Formation energy and lattice parameter a in crystals of space group F-43m that contain sulfur

Here are 9 crystals of space group F-43m that contain sulfur, each with its formation energy and lattice parameter a as calculated by PET-OMAD-S. The calculations were run in UPET.

```
crystal    formation energy (eV/atom)    a (Å)
Au8S                            0.313   8.8005
ReTeS                          −0.414  10.0412
MgAl4CdS8                      −1.122  10.2022
MgSc4ZnS8                      −1.738  10.4904
GaIn4CuS8                      −0.578  10.5326
ZnIn4HgS8                      −0.580  10.7328
MgIn4CdS8                      −0.745  10.8072
Zn2SeS                         −0.740  10.9919
Cd8Te6SeS                      −0.417  12.7215
```

Knowing the formation energy of a crystal here tells us little about its lattice parameter a. If we separate the 3 crystals that contain magnesium from the rest, the mean formation energy comes to −1.202 eV/atom for that group and −0.403 eV/atom for the others. The crystals ReTeS and Cd8Te6SeS have nearly the same formation energy, −0.414 eV/atom and −0.417 eV/atom, yet their lattice parameter a differs clearly: 10.0412 Å against 12.7215 Å. The highest formation energy belongs to Au8S (0.313 eV/atom), while MgSc4ZnS8 has the lowest (−1.738 eV/atom).